Effective electron mass, transverse speed of sound and shear modulus across crystals that contain arsenic, computed values

The values in the table are computed ones: the effective electron mass, transverse speed of sound and shear modulus of 13 crystals that contain arsenic, from PBEsol runs in GPAW.

\begin{tabular}{lrrrr}
\hline
crystal & structure & electron mass (mₑ) & transverse speed of sound (km/s) & shear modulus (GPa) \\
\hline
Ag2PbAsI & P3m1 & 0.12 & 1.33 & 14 \\
K2Be2SbAs & P-6m2 & 0.45 & 2.89 & 27 \\
AlIn4As3P2 & C2 & 0.04 & 2.52 & 32 \\
GaAs & wurtzite & 0.03 & 2.80 & 41 \\
RbSnAs & P6\_3mc & 0.14 & 1.88 & 17 \\
AlIn2AsP2 & I-4m2 & 0.08 & 2.74 & 34 \\
Al4As3P & P-43m & 0.30 & 3.47 & 41 \\
Al6SbAs3P2 & P31m & 0.30 & 3.31 & 38 \\
CdSiAs2 & I-42d & 0.05 & 2.53 & 33 \\
Al2SbAs & P3m1 & 0.10 & 2.83 & 32 \\
BAsO4 & I-4 & 0.68 & 3.39 & 41 \\
Al2SbAs & P-4m2 & 0.13 & 2.89 & 33 \\
BAs & zinc blende & 0.29 & 4.96 & 128 \\
\hline
\end{tabular}

In the transverse speed of sound column the two ends are BAs and Ag2PbAsI: BAs has the highest transverse speed of sound with 4.96 km/s, and Ag2PbAsI the lowest transverse speed of sound with 1.33 km/s. The transverse speed of sound and the shear modulus broadly move together here. Where the transverse speed of sound is higher, the shear modulus is mostly higher too. An example that breaks the trend is K2Be2SbAs, which has a higher transverse speed of sound than AlIn2AsP2 (2.89 km/s and 2.74 km/s) but a shear modulus that is lower (27 GPa and 34 GPa).